### Calculated values: volume per atom and density of crystals that contain hafnium

The following 9 crystals that contain hafnium are shown with volume per atom and density. The calculations used BLYP and were run in VASP. The mean atomic mass comes from the chemical formula, not from the calculations.

| crystal | structure | volume per atom (Å³) | mean atomic mass (u) | density (g/cm³) |
|---|---|---|---|---|
| HfIn4SiO6 | P1 | 21.93 | 63.49 | 4.81 |
| HfIn4SiO6 | C2 | 16.44 | 63.49 | 6.41 |
| La3Hf | Cu3Au type | 34.29 | 148.81 | 7.21 |
| HfO2 | rutile | 13.02 | 70.16 | 8.95 |
| HfO2 | P2_1/c | 12.04 | 70.16 | 9.68 |
| HfO2 | fluorite | 11.20 | 70.16 | 10.40 |
| HfN | zinc blende | 15.23 | 96.25 | 10.49 |
| HfB2 | P6/mmm | 10.24 | 66.70 | 10.82 |
| HfC | rock salt | 12.98 | 95.25 | 12.19 |

Crystals with a higher density mostly have a smaller volume per atom. An exception is HfN. It has a higher density than HfO2 (P2_1/c) (10.49 g/cm³ and 9.68 g/cm³), yet a larger volume per atom (15.23 Å³ and 12.04 Å³). The mean atomic mass of HfN is 96.25 u. That of HfO2 (P2_1/c) is 70.16 u. This difference makes HfN denser, even with its larger volume per atom. Density is mean atomic mass over volume per atom.